# Calculated elastic constant C44, mean nearest-neighbour distance, elastic constant C33 and bulk modulus for crystals of space group I4/mcm

The table below lists elastic constant C44, mean nearest-neighbour distance, elastic constant C33 and bulk modulus for 16 crystals of space group I4/mcm, calculated with MACE-MPA-0 in MACE.

| crystal | C44 (GPa) | mean nearest-neighbour distance (Å) | C33 (GPa) | bulk modulus (GPa) |
|---|---|---|---|---|
| CuIr2 | 107.22 | 2.421 | 448.8 | 284.5 |
| Ga2Ge | 8.32 | 2.716 | 65.6 | 53.5 |
| KInS2 | 9.18 | 2.741 | 90.6 | 23.6 |
| CsInS2 | 7.14 | 2.786 | 91.7 | 20.1 |
| La3In4I | 25.24 | 3.099 | 106.8 | 51.4 |
| Ba3GaO5 | 17.41 | 2.264 | 96.4 | 61.9 |
| NiMo2 | 82.15 | 2.481 | 343.2 | 249.2 |
| RbInS2 | 8.49 | 2.757 | 87.8 | 21.9 |
| BaCu2B2O6 | 4.82 | 1.618 | 40.4 | 55.6 |
| Ba4NaBi3O | 17.86 | 2.916 | 47.1 | 24.2 |
| Ca3TiO5 | 28.55 | 2.088 | 167.6 | 88.0 |
| Th2Pd | 30.78 | 3.069 | 111.8 | 81.1 |
| Ba2Mg | 4.90 | 3.803 | 11.5 | 9.7 |
| Ba5Si3 | 13.78 | 3.210 | 35.2 | 27.4 |
| In2Ni | 27.75 | 2.736 | 97.0 | 71.9 |
| Th2Cu | 27.59 | 3.044 | 83.7 | 66.0 |

Of all entries, CuIr2 shows the highest elastic constant C44 (107.22 GPa) and BaCu2B2O6 the lowest (4.82 GPa). In most pairs of crystals, the one with the higher elastic constant C44 also has the higher bulk modulus. The tendency does not hold for KInS2 and BaCu2B2O6. Although KInS2 has the higher elastic constant C44, 9.18 GPa compared with 4.82 GPa, its bulk modulus of 23.6 GPa is lower than the 55.6 GPa of BaCu2B2O6. When one element is replaced by the next one down its group, the elastic constant C44 goes down every time: KInS2 9.18 GPa, RbInS2 8.49 GPa, CsInS2 7.14 GPa. For the 3 entries that contain copper, the mean elastic constant C44 is 46.54 GPa. The remaining entries give 21.66 GPa.